**Crystals of space group Pmmm that contain boron and their mean nearest-neighbour distance, lattice parameter b and lattice parameter c**

For 8 crystals of space group Pmmm that contain boron, we compute the mean nearest-neighbour distance, lattice parameter b and lattice parameter c with PBE, using the unnamed plane-wave code, and collect the results in the table below.

| crystal | mean nearest-neighbour distance (Å) | b (Å) | c (Å) |
|---|---|---|---|
| TaGaB4 | 2.0085 | 3.3306 | 5.4801 |
| TaZnB4 | 1.9914 | 3.3543 | 5.3301 |
| TaInB4 | 2.0209 | 3.7825 | 5.3121 |
| MnMoB4 | 1.9290 | 3.1043 | 5.2769 |
| TaAlB4 | 1.9607 | 3.3177 | 5.2748 |
| NbMnB4 | 1.9369 | 3.2123 | 5.2397 |
| TaMnB4 | 1.9372 | 3.2241 | 5.2270 |
| VMnB4 | 1.9029 | 2.9914 | 5.1618 |

TaGaB4 has the largest lattice parameter c in the table (5.4801 Å), and VMnB4 has the smallest lattice parameter c (5.1618 Å). The lattice parameter c and the mean nearest-neighbour distance mostly rise together: a larger lattice parameter c usually comes with a larger mean nearest-neighbour distance. MnMoB4 does not follow this trend. Its lattice parameter c is larger than that of TaMnB4 (5.2769 Å against 5.2270 Å), but its mean nearest-neighbour distance is smaller (1.9290 Å against 1.9372 Å). Here only one element changes, each time to the one below it in the same group, and the lattice parameter c goes up at some steps and down at others (TaAlB4 5.2748 Å, TaGaB4 5.4801 Å, TaInB4 5.3121 Å). Averaged over the 4 crystals that contain manganese, the lattice parameter c is 5.2264 Å. For the remaining crystals, the mean is 5.3493 Å.